I ran SevenNet-0+D3(BJ) calculations in SevenNet on 6 crystals of space group P2/m that contain sulfur, and the table below collects their Young's modulus, lattice parameter b and maximum zone-centre phonon frequency without LO shift.

| crystal | Young's modulus (GPa) | b (Å) | max. phonon at Γ, no LO shift (cm⁻¹) |
|---|---|---|---|
| Hf3TiS8 | 64.95 | 3.555 | 341.0 |
| HfPtS4 | 43.60 | 3.584 | 339.9 |
| ZrHf2TiS8 | 63.21 | 3.566 | 338.2 |
| ZrSnS4 | 45.23 | 3.677 | 316.5 |
| HfSnSe2S2 | 43.31 | 3.744 | 278.9 |
| In4Se3S3 | 31.21 | 3.859 | 258.9 |

I see a tendency for a larger lattice parameter b to go with a lower maximum zone-centre phonon frequency without LO shift. It is not without exceptions. HfPtS4 and ZrHf2TiS8 do not fit the tendency. With 3.584 Å against 3.566 Å, HfPtS4 has the larger lattice parameter b, while its maximum zone-centre phonon frequency without LO shift of 339.9 cm⁻¹ is higher than the 338.2 cm⁻¹ of ZrHf2TiS8.